**Fermi velocity and density of crystals of the Cu3Au type**

The table below lists Fermi velocity and density for 8 crystals of the Cu3Au type, calculated with LAK in VASP 6.6.1.

| crystal | mean Fermi velocity (×10⁵ m/s) | density (g/cm³) |
|---|---|---|
| Ni3Si | 1.69 | 7.8 |
| GaPt3 | 3.56 | 17.5 |
| AlPt3 | 3.88 | 16.8 |
| InPt3 | 4.02 | 17.1 |
| HfIr3 | 4.80 | 20.0 |
| PtW3 | 6.60 | 19.6 |
| Li3Si | 6.93 | 1.3 |
| Mg3Pd | 10.48 | 4.0 |

HfIr3 has the highest density, 20.0 g/cm³, and Li3Si the lowest, 1.3 g/cm³. Density does not follow Fermi velocity in any clear way across this table.